## Films with (010) faces that contain silicon compared by mean nearest-neighbour distance and surface energy

For 15 films with (010) faces that contain silicon we calculated mean nearest-neighbour distance and surface energy with PBE, using Quantum ESPRESSO, and collected the results in the table.

| crystal | crystal structure | film | mean nearest-neighbour distance (Å) | surface energy (J/m²) |
|---|---|---|---|---|
| TiSi(010) | Cmmm | 6.3 Å | 2.6328 | 1.1 |
| WMoSi4(010) | Pmmn | 15.7 Å | 2.5763 | 2.4 |
| W2Si3Ge(010) | Amm2 | 4.6 Å | 2.5718 | 2.0 |
| TiSiGe(010) | Imm2 | 3.5 Å | 2.5709 | 1.2 |
| VW3Si8(010) | Immm | 11.8 Å | 2.5519 | 2.4 |
| HfVSi4(010) | Amm2 | 7.1 Å | 2.4806 | 1.6 |
| VSi(010) | Amm2 | 7.5 Å | 2.4712 | 2.1 |
| YNbSi4(010) | Amm2 | 3.7 Å | 2.4635 | 1.6 |
| Pt2SiGe(010) | P2_1/m | 5.5 Å | 2.4235 | 1.2 |
| HfCo2WSi2(010) | Pmc2_1 | 7.1 Å | 2.4000 | 2.7 |
| PtSi(010) | Pnma | 9.1 Å | 2.3940 | 1.4 |
| CoNiSiGe(010) | Pmn2_1 | 5.3 Å | 2.3461 | 2.0 |
| Si2GeC5(010) | Cm | 7.5 Å | 1.6816 | 2.3 |
| SiGeO4(010) | Pc | 21.4 Å | 1.6611 | 1.4 |
| Si2N2O(010) | Cmc2_1 | 8.3 Å | 1.6547 | 2.0 |

The surface energies do not follow the mean nearest-neighbour distances in any recognisable pattern. The mean nearest-neighbour distance ranges from 1.6547 Å for Si2N2O(010) up to 2.6328 Å for TiSi(010).